Calculated longitudinal speed of sound and formation energy of crystals of two elements

For 11 crystals of two elements, the table gives the longitudinal speed of sound and formation energy as calculated with MACE-MPA-0 in MACE 0.3.16.

```
crystal	longitudinal speed of sound (km/s)	formation energy (eV/atom)
AgMo3 (Pm-3n)	5.88	0.369
CoAg (P4/nmm)	4.14	0.221
MnCo7 (Pmm2)	5.39	0.025
Ge11Sn (P3m1)	4.75	0.019
CoPd8 (I4/mmm)	4.52	0.006
Nb2W5 (C2/m)	5.53	-0.056
AlSb (wurtzite)	4.51	-0.167
LaAl6 (P4/nbm)	5.54	-0.203
ThPt3 (P6_3/mmc)	3.77	-1.076
CaS2 (Immm)	5.28	-1.314
NbO2 (P4_2/mnm)	7.60	-2.591
```

For these crystals, the longitudinal speed of sound gives no clear indication of the formation energy. In the table, NbO2 has the highest longitudinal speed of sound, at 7.60 km/s, and ThPt3 has the lowest longitudinal speed of sound, at 3.77 km/s.